## Density and mean nearest-neighbour distance of crystals of three elements

Consider the 20 crystals of three elements in the table below, whose density and mean nearest-neighbour distance have been obtained from PBE calculations run in GPAW. Volumes calculated with PBE are usually slightly larger than measured, which makes the densities slightly too low.

| crystal | structure | density (g/cm³) | mean nearest-neighbour distance (Å) |
|---|---|---|---|
| YTiO3 | cubic perovskite | 5.2 | 2.10 |
| Si6GeC | R3 | 3.2 | 2.13 |
| NaCuSe | P4/nmm | 4.7 | 2.71 |
| Si6GeC | P3m1 | 2.9 | 2.21 |
| Li2ZnSi3 | P3m1 | 2.9 | 2.50 |
| LaRu2P2 | I4/mmm | 7.5 | 2.52 |
| NiAsSe | P2_13 | 7.0 | 2.43 |
| ZrTa3C4 | Pmm2 | 11.7 | 2.27 |
| Si6GeSn | P3m1 | 3.3 | 2.41 |
| In8NiAu | C222 | 8.0 | 2.73 |
| Ba4TeS3 | Pm-3m | 4.4 | 3.32 |
| KTl2Bi | Heusler | 8.0 | 3.53 |
| ScAlN2 | Pna2_1 | 3.4 | 1.95 |
| RuBiO3 | R3c | 9.7 | 2.13 |
| TaWS8 | P422 | 5.5 | 2.31 |
| Ti4Si7Ge | C2 | 4.4 | 2.55 |
| Li2MgPb | P6_3/mmc | 4.5 | 2.86 |
| SnPbC2 | P3m1 | 8.3 | 2.23 |
| CsPbBr3 | Pnma | 4.8 | 3.15 |
| YScO3 | P6_3/mmc | 4.4 | 2.11 |

No clear connection between the mean nearest-neighbour distance and the density can be read from these values. Among the crystals, 5 contain silicon. Their mean density is 3.3 g/cm³, against 6.5 g/cm³ for the others. Compare YTiO3 and RuBiO3. Their mean nearest-neighbour distance is almost equal (2.10 Å and 2.13 Å), while the density is 5.2 g/cm³ for the first and 9.7 g/cm³ for the second.